Calculations with r2SCAN in VASP 6.6.1 yielded the band gaps of 11 crystals of space group R-3 that contain oxygen, which are listed below. The crystal structures had previously been relaxed with PBEsol. Only the mean atomic mass is taken directly from the formula rather than from the calculations.

| crystal | mean atomic mass (u) | band gap (eV) |
|---|---|---|
| Li8HfO6 | 22.00 | 6.1 |
| CaMgC2O6 | 18.44 | 5.8 |
| Li8GeO6 | 14.94 | 4.9 |
| Li8SnO6 | 18.01 | 4.9 |
| MgCdC2O6 | 25.67 | 4.4 |
| Ba2Zr2Ti3O12 | 41.72 | 3.4 |
| Bi2TeO6 | 71.28 | 3.1 |
| Li8PbO6 | 23.91 | 3.0 |
| MgTiBi2O6 | 58.61 | 2.9 |
| GaIn3O6 | 51.02 | 2.0 |
| ZnCoO3 | 34.46 | 0.0 |

The data indicate an inverse tendency: where the band gap is larger, the mean atomic mass is mostly lower. An exception is Bi2TeO6: its band gap (3.1 eV) is larger than that of ZnCoO3 (0.0 eV), yet its mean atomic mass (71.28 u) is higher than that of ZnCoO3 (34.46 u). The 4 crystals that contain lithium have a mean band gap of 4.7 eV, compared with 3.1 eV for the remainder.